Using VASP 6.6.1 at the PBEsol level, the volume per atom, density, Fermi velocity and density of states near the Fermi level were computed for 6 crystals of space group P3m1 that contain nitrogen, and the table below reports them.

```
crystal	volume per atom (Å³)	density (g/cm³)	mean Fermi velocity (×10⁵ m/s)	DOS within 0.2 eV of the Fermi level (states/eV per atom)
Co2IN	14.30	7.51	2.20	1.03
Co2NCl	12.27	5.66	1.46	0.98
Mn2NCl	12.52	5.28	1.86	0.80
NbRuCN	10.43	8.76	3.11	0.61
HfCrCN	9.96	10.69	3.13	0.40
ZrNbCN	11.51	7.58	4.87	0.20
```

Of the crystals in the table, Co2IN has the largest volume per atom, at 14.30 Å³, and HfCrCN the smallest volume per atom, at 9.96 Å³. Comparing the columns shows that a lower density mostly accompanies a larger volume per atom, even if the pattern has exceptions. Not every pair fits the tendency. The volume per atom of Co2IN (14.30 Å³) is larger than that of Co2NCl (12.27 Å³), but the density of Co2IN, 7.51 g/cm³, is higher than the 5.66 g/cm³ found for Co2NCl. The atoms of Co2IN take up more room than those of Co2NCl, yet Co2IN is denser. The reason lies in their mass, since the mean atomic mass is 65 u for Co2IN and only 42 u for Co2NCl, and density follows from mass divided by volume per atom. For the 3 entries that contain carbon, the volume per atom averages 10.63 Å³, compared with 13.03 Å³ for all other entries.